In this section we look at 8 crystals of two elements, whose transverse speed of sound, elastic constant C44, elastic constant C13 and Poisson's ratio were calculated with MACE-MPA-0 in MACE and are given in the table below.

```
crystal	transverse speed of sound (km/s)	C44 (GPa)	C13 (GPa)	Poisson's ratio
Hg4Pd5 (I4/mmm)	1.4	37.12	81.0	0.367
ZnSe (wurtzite)	2.3	22.20	33.3	0.308
Zn3N2 (I4/mmm)	2.3	20.80	78.6	0.387
TaPd3 (I4/mmm)	2.7	135.86	175.6	0.317
V13Cu3 (P4/mmm)	2.8	64.33	135.2	0.353
Al2Mo (P6/mmm)	3.2	47.20	73.0	0.344
GeO2 (P4_2/mnm)	4.7	138.60	146.4	0.238
Si9C5 (R3m)	4.8	64.18	108.7	0.296
```

The transverse speed of sound ranges from 1.4 km/s for Hg4Pd5 up to 4.8 km/s for Si9C5. The table suggests that the transverse speed of sound generally runs against the Poisson's ratio: crystals whose Poisson's ratio is higher mostly have a transverse speed of sound that is lower. Looking closely, V13Cu3 and ZnSe do not fit the pattern. The Poisson's ratio is 0.353 for V13Cu3 and 0.308 for ZnSe, while the transverse speed of sound is 2.8 km/s for V13Cu3 and 2.3 km/s for ZnSe, so the transverse speed of sound of V13Cu3 is higher.